This table covers 13 films with (11-20) faces that contain antimony. Their band gap, surface energy and mean nearest-neighbour distance were obtained from calculations with PBEsol in VASP 6.6.1.

| crystal | crystal structure | film | band gap (eV) | surface energy (J/m²) | mean nearest-neighbour distance (Å) |
|---|---|---|---|---|---|
| B3SbAs2(11-20) | P3m1 | 5.2 Å | 0.00 | 1.438 | 2.068 |
| CaZn2SbAs(11-20) | P3m1 | 6.4 Å | 0.59 | 0.627 | 2.607 |
| AlGa4Sb5(11-20) | R3m | 6.5 Å | 0.00 | 0.596 | 2.650 |
| Al3Ga2SbAs4(11-20) | R3m | 4.1 Å | 1.60 | 0.562 | 2.426 |
| In3SbP2(11-20) | P3m1 | 6.5 Å | 0.42 | 0.551 | 2.583 |
| SrZn2SbAs(11-20) | P3m1 | 8.7 Å | 0.71 | 0.528 | 2.634 |
| In3SbAs2(11-20) | P3m1 | 6.6 Å | 0.29 | 0.503 | 2.665 |
| Ga2InSb3(11-20) | P3m1 | 4.4 Å | 0.98 | 0.410 | 2.642 |
| Sn2SbBr(11-20) | P-6m2 | 6.4 Å | 0.00 | 0.399 | 2.938 |
| GaIn2Sb3(11-20) | P3m1 | 4.5 Å | 1.01 | 0.388 | 2.701 |
| Ga2InBiSb2(11-20) | P3m1 | 4.5 Å | 0.87 | 0.382 | 2.665 |
| MgSnSb2(11-20) | R3m | 4.6 Å | 0.84 | 0.379 | 2.740 |
| LiSbTe2(11-20) | R-3m | 4.3 Å | 1.07 | 0.263 | 2.740 |

- Among the crystals listed, B3SbAs2(11-20) has the highest surface energy, at 1.438 J/m², and LiSbTe2(11-20) the lowest surface energy, at 0.263 J/m².
- As the surface energy increases, the mean nearest-neighbour distance tends to decrease.
- Take CaZn2SbAs(11-20) and Al3Ga2SbAs4(11-20). The surface energy of CaZn2SbAs(11-20) is higher, 0.627 J/m² against 0.562 J/m², but its mean nearest-neighbour distance, 2.607 Å, is larger than that of Al3Ga2SbAs4(11-20), 2.426 Å.
- Another counterexample is AlGa4Sb5(11-20), whose surface energy is higher than that of In3SbP2(11-20) (0.596 J/m² against 0.551 J/m²), while its mean nearest-neighbour distance, at 2.650 Å, is larger than the 2.583 Å of In3SbP2(11-20).
- Of the entries, 5 contain arsenic. Their surface energy averages 0.732 J/m², against 0.421 J/m² for the others.